In this example, GPAW 26.7.0 and LDA were used to calculate the surface energy and band gap for 15 films that contain lead, and the results are collected in the table below.

```
crystal          crystal structure    film  surface energy (J/m²)  band gap (eV)
CsPbBr3(100)                I4/mcm  11.9 Å                  0.182           2.05
PbS(001)                 rock salt  11.7 Å                  0.297           1.02
SnPbTe2(11-20)                R-3m   4.5 Å                  0.332           0.73
Pb3SeS2(11-20)               P-3m1   4.2 Å                  0.344           1.53
SnPb2TeSe2(110)             I4/mmm   9.2 Å                  0.361           0.20
Pb2SeS(110)                 P4/mmm   8.9 Å                  0.382           0.52
Na3Pb2(010)                   Cmmm   5.3 Å                  0.391           0.00
CdPbTeSe(11-20)                R3m   8.5 Å                  0.399           0.82
Pb3TeSeS(11-20)               P3m1   6.4 Å                  0.569           0.41
PbSe(110)                rock salt  10.7 Å                  0.582           0.00
ZrPbS3(010)                   Pnma   7.4 Å                  0.650           1.52
Ca2Au2Pb(100)               P4/mbm  11.7 Å                  0.988           0.00
CaZrAl2Pb2(100)               I4mm   8.5 Å                  1.034           0.00
TaPbSe2(11-20)               P-6m2   5.1 Å                  1.075           0.00
SiPbO4(100)                 Pmn2_1   4.5 Å                  1.424           0.00
```

The highest surface energy belongs to SiPbO4(100), at 1.424 J/m². At the other end sits CsPbBr3(100), whose surface energy of 0.182 J/m² is the lowest in the table. As a general pattern, the surface energy tends to be lower where the band gap is larger. Some crystals may not follow it. Exceptions do occur, such as ZrPbS3(010) compared with SnPb2TeSe2(110). With 1.52 eV against 0.20 eV, ZrPbS3(010) has the larger band gap, but its surface energy (0.650 J/m²) is higher than that of SnPb2TeSe2(110) (0.361 J/m²).